Here are substitution energy and distance to the site's neighbours of 11 zinc-doped crystals. Every number comes from a PET-OMat-S calculation in UPET 0.3.1.

| crystal | crystal structure | defect | substitution energy (eV) | mean distance to neighbours (Å) |
|---|---|---|---|---|
| Li2ZrO3 | C2/c | Zn-doped, cell of 36 atoms | 3.37 | 2.20 |
| ScAlGa2O6 | R3 | Zn-doped, cell of 40 atoms | 2.16 | 2.14 |
| Al5Cu3Ru2 | P4/mmm | Zn-doped, cell of 40 atoms | 1.63 | 2.79 |
| CoSi | P2_13 | Zn-doped, cell of 32 atoms | 1.02 | 2.58 |
| TiPt6Si2 | P-6 | Zn-doped, cell of 27 atoms | 0.34 | 2.69 |
| TiAl2 | I4_1/amd | Zn-doped, cell of 24 atoms | 0.30 | 2.82 |
| GaAlSb2 | R3m | Zn-doped, cell of 28 atoms | 0.30 | 2.65 |
| Ga3InSe4 | – | Zn-doped, sheet, cell of 32 atoms | 0.21 | 2.48 |
| NaLiGaH2 | I4mm | Zn-doped, cell of 25 atoms | 0.19 | 1.84 |
| In3Ag5 | P-3m1 | Zn-doped, cell of 32 atoms | −0.13 | 2.97 |
| Cu | fcc | Zn-doped, cell of 27 atoms | −0.27 | 2.57 |

Knowing the substitution energy of a crystal here tells you little about its distance to the site's neighbours. The defects are neutral, and their energies are for atoms exchanged with the pure elements.